Using GPAW 26.7.0 with PBEsol, the minimum direct gap and mean nearest-neighbour distance were calculated for 10 single layers, and the table below presents them side by side.

| crystal | minimum direct gap (eV) | mean nearest-neighbour distance (Å) |
|---|---|---|
| ZnSeO4 | 2.08 | 1.778 |
| VSbC2 | 1.45 | 1.991 |
| PdPtSe2S2 | 1.38 | 2.282 |
| HgGeBr5Cl | 1.52 | 2.478 |
| Pt3SnSe8 | 1.22 | 2.521 |
| AlGaIn2Te2Se2 | 1.19 | 2.573 |
| ScInSb2Se6 | 1.11 | 2.694 |
| GaIn3Te4 | 1.52 | 2.714 |
| Sb3AsTe3Se3 | 0.78 | 2.798 |
| SrPbPI | 1.19 | 2.967 |

On the whole, the mean nearest-neighbour distance and the minimum direct gap move in opposite directions: where the mean nearest-neighbour distance is larger, the minimum direct gap is mostly smaller, with some exceptions. Compare GaIn3Te4 with Pt3SnSe8: GaIn3Te4 has the larger mean nearest-neighbour distance, 2.714 Å against 2.521 Å, while its minimum direct gap of 1.52 eV is larger than the 1.22 eV of Pt3SnSe8.

The minimum direct gap ranges from 0.78 eV for Sb3AsTe3Se3 up to 2.08 eV for ZnSeO4, so these two crystals mark the smallest and the largest minimum direct gap in the table. Among the crystals in the table, 3 contain antimony. Their mean minimum direct gap is 1.11 eV, whereas the mean for the others is 1.44 eV.